Table of density of states near the Fermi level, change in volume per atom and distance to the site's neighbours for point defects in crystals that contain niobium

For this table I ran VASP 6.6.1 with PBEsol on 10 point defects in crystals that contain niobium and took their density of states near the Fermi level, change in volume per atom and distance to the site's neighbours from the output.

| crystal | crystal structure | defect | DOS within 0.4 eV of the Fermi level (states/eV per atom) | change in volume (%) | mean distance to neighbours (Å) |
|---|---|---|---|---|---|
| TaNb7N8 | Pmm2 | 14.3% V | 0.239 | −2.23 | 2.139 |
| TaNb3CN3 | Pmm2 | 8.33% O | 0.296 | 0.12 | 2.256 |
| Zr2TaNbN4 | Pmm2 | Pb-doped, cell of 32 atoms | 0.341 | 3.03 | 2.418 |
| TaNb3C4 | P-6m2 | Hf-doped, cell of 32 atoms | 0.376 | 0.67 | 2.202 |
| TiNbSi4 | Amm2 | 12.5% Ge | 0.412 | 1.50 | 2.608 |
| Ta3Nb3CN5 | P4mm | 20% Se | 0.420 | 13.36 | 2.705 |
| Nb3Mo3N4 | P4mm | 25% C | 0.428 | 1.14 | 2.167 |
| NbC | rock salt | 25% Si | 0.440 | 12.58 | 2.314 |
| NbRh3 | Cu3Au type | 16.7% Pd | 0.629 | 0.83 | 2.726 |
| Nb6BiSb | Pm-3 | In-doped, cell of 32 atoms | 0.911 | 0.29 | 2.952 |

Where the density of states near the Fermi level is higher, the distance to the site's neighbours is mostly larger as well. Compare Nb3Mo3N4 with 25% C with Pb-doped Zr2TaNbN4. The density of states near the Fermi level of Nb3Mo3N4 with 25% C is 0.428 states/eV per atom, that of Pb-doped Zr2TaNbN4 0.341 states/eV per atom, but the distance to the site's neighbours of Nb3Mo3N4 with 25% C, 2.167 Å, is smaller than that of Pb-doped Zr2TaNbN4, 2.418 Å. Of all the crystals here, In-doped Nb6BiSb has the largest distance to the site's neighbours, 2.952 Å, and TaNb7N8 with 14.3% V the smallest distance to the site's neighbours, 2.139 Å.